## Results for point defects in crystals that contain gallium: distance to the site's neighbours and change in volume per atom

This table contains distance to the site's neighbours and change in volume per atom of 10 point defects in crystals that contain gallium. The values come from MACE-MPA-0 calculations run in MACE.

| crystal | crystal structure | defect | mean distance to neighbours (Å) | change in volume (%) |
|---|---|---|---|---|
| AlGa2InO6 | Cm | Si-doped, cell of 30 atoms | 1.670 | -1.2 |
| MgScGaO4 | R3m | Al-doped, cell of 28 atoms | 1.812 | -0.1 |
| Al4GaN5 | Imm2 | 20% C | 1.984 | 1.9 |
| Al5GaN6 | P3m1 | Mg-doped, cell of 48 atoms | 2.030 | 0.5 |
| AlGa2N3 | P3m1 | O-doped, +4.5% biaxial strain in the (0001) plane, cell of 24 atoms | 2.094 | 0.4 |
| AlGa3In4N8 | Pm | Sn-doped, cell of 32 atoms | 2.104 | 2.1 |
| GaInAsP | P3m1 | Cd-doped, cell of 32 atoms | 2.601 | -0.1 |
| GaIn2AsP2 | Imm2 | Cd-doped, cell of 30 atoms | 2.634 | 1.3 |
| AlGaSbAs | P3m1 | Cd-doped, cell of 36 atoms | 2.735 | 1.2 |
| ZrGa2 | Cmmm | 12.5% Zn | 2.927 | -0.6 |

Sorting the entries by distance to the site's neighbours does not produce any clear trend in change in volume per atom. With almost equal distance to the site's neighbours values, 2.601 Å for Cd-doped GaInAsP and 2.634 Å for Cd-doped GaIn2AsP2, the two differ clearly in change in volume per atom: -0.1 % against 1.3 %.